The values in the table were not taken from experiment but calculated with r2SCAN in VASP 6.6.1: they gave the density of states near the Fermi level, volume per atom and density of 9 crystals of space group P3m1. The mean atomic mass in the table was not a result of the calculations but followed directly from the formula.

```
crystal      DOS within 0.2 eV of the Fermi level (states/eV per atom)  volume per atom (Å³)  density (g/cm³)  mean atomic mass (u)
RuW3N4                                                             0.6                  11.6             12.6                    89
Ti3Cu5Mo2                                                          0.9                  14.2              7.7                    65
Ti3Ta2Cu5                                                          0.9                  14.9              9.2                    82
Si3Sn2C3                                                           0.3                  17.3              4.3                    45
V3Pd3Pt2Ge2                                                        0.8                  17.4              9.6                   101
ZnCuS2                                                             0.5                  18.4              4.3                    48
Al2Ga5Ge                                                           0.3                  21.9              4.5                    59
GaInSbP                                                            0.1                  27.4              5.1                    84
GaIn2Sb3                                                           0.0                  33.2              5.5                   111
```

- We split the table into the 3 crystals that contain gallium and the others. The mean density was 5.0 g/cm³ for the first group and 7.9 g/cm³ for the second.
- The table showed a tendency for the density to be higher in crystals whose mean atomic mass was higher.
- Comparing GaInSbP with Ti3Cu5Mo2 gave a counterexample. The mean atomic mass of GaInSbP, 84 u, was higher than that of Ti3Cu5Mo2, 65 u, whereas its density, 5.1 g/cm³, was lower than the 7.7 g/cm³ found for Ti3Cu5Mo2.
- Although the atoms of GaInSbP were heavier on average, GaInSbP had the lower density. This followed from the volume per atom, 27.4 Å³ for GaInSbP and 14.2 Å³ for Ti3Cu5Mo2. Density is mean atomic mass over volume per atom, and the difference in volume outweighed the difference in mass.